Calculated mean nearest-neighbour distances of crystals of three elements

The table lists the mean nearest-neighbour distances of 11 crystals of three elements, calculated with r2SCAN+D3(BJ) in VASP. The mean atomic mass requires no calculation beyond the formula.

| crystal | mean nearest-neighbour distance (Å) | mean atomic mass (u) |
|---|---|---|
| H2SeO4 (P2_12_12_1) | 1.26 | 21 |
| TeH2O4 (P2_12_12_1) | 1.33 | 28 |
| Al2GaP3 (P3m1) | 2.36 | 36 |
| Al4Se3S (P3m1) | 2.41 | 47 |
| TeCO (R3m) | 1.42 | 52 |
| LaAlS3 (cubic perovskite) | 2.51 | 52 |
| ZrMo3S8 (Imm2) | 2.43 | 53 |
| Mg4Te3Se (Pmm2) | 2.68 | 70 |
| YCI (C2/m) | 2.25 | 76 |
| MoTeS (P6_3mc) | 2.52 | 85 |
| HgSbAs (R3m) | 2.90 | 132 |

- In the table, HgSbAs has the largest mean nearest-neighbour distance, at 2.90 Å, and H2SeO4 has the smallest mean nearest-neighbour distance, at 1.26 Å.
- The mean atomic mass and the mean nearest-neighbour distance tend to rise together.
- Compare YCI with LaAlS3: the mean atomic mass is 76 u and 52 u, so YCI has the higher mean atomic mass. The mean nearest-neighbour distance of YCI (2.25 Å) is nevertheless smaller than that of LaAlS3 (2.51 Å).
- TeCO and ZrMo3S8 have nearly the same mean atomic mass (52 u and 53 u) but clearly different values of mean nearest-neighbour distance (1.42 Å and 2.43 Å).